We calculated the density and shear modulus of 6 crystals of space group Fm-3m that contain iodine with r2SCAN, using VASP 6.6.1, and collected the results in the table below.

| crystal | density (g/cm³) | shear modulus (GPa) |
|---|---|---|
| Cs2SnI6 | 4.584 | 5 |
| K2ReI6 | 4.628 | 6 |
| Cs2HfI6 | 4.878 | 6 |
| Cs2PtI6 | 5.244 | 6 |
| Rb2WI6 | 5.036 | 6 |
| Rb2PtI6 | 5.088 | 6 |

Among these crystals, the density was highest for Cs2PtI6, with 5.244 g/cm³, and lowest for Cs2SnI6, with 4.584 g/cm³. Crystals with a higher density mostly showed a higher shear modulus as well.